### Exercise: electron affinity and band gap of films with (100) faces

Each row of the table is one of 14 films with (100) faces. The columns give electron affinity and band gap, calculated with r2SCAN and the program VASP. The geometries used here come from an earlier relaxation with PBE.

| crystal | crystal structure | film | electron affinity (eV) | band gap (eV) |
|---|---|---|---|---|
| NaAlGe(100) | P4/nmm | 4.2 Å | 2.88 | 0.3 |
| YCrO3(100) | Pnma | 5.6 Å | 3.28 | 1.3 |
| AlGaO3(100) | – | 12 Å, Al at the surface | 3.54 | 3.6 |
| SnPb4Se5(100) | I4/mmm | 8.8 Å | 3.58 | 1.1 |
| AlIn2As3(100) | I-4m2 | 8.5 Å | 3.93 | 1.3 |
| YNbO4(100) | P2_1 | 15.6 Å | 3.94 | 3.2 |
| Ga3As2N(100) | Imm2 | 7.6 Å | 3.98 | 1.5 |
| LaVO4(100) | I4_1/amd | 11.3 Å | 4.11 | 3.2 |
| SiO2(100) | P4_12_12 | 12.7 Å | 4.32 | 2.9 |
| BiSbSe3(100) | Pnma | 17.4 Å | 4.35 | 1.2 |
| AgInTe2(100) | P-42_1m | 11.0 Å | 4.74 | 0.6 |
| Ga2O3(100) | C2/m | 6.1 Å | 4.79 | 2.6 |
| NbVO5(100) | Pmn2_1 | 5.6 Å | 5.14 | 2.4 |
| SnO2(100) | rutile | 12.1 Å | 6.57 | 1.9 |

Now we compare the band gap with the electron affinity. In this table, no clear relation between them can be seen. For SnO2(100) the electron affinity is 6.57 eV, the largest value in the table. For NaAlGe(100) it is 2.88 eV, the smallest value.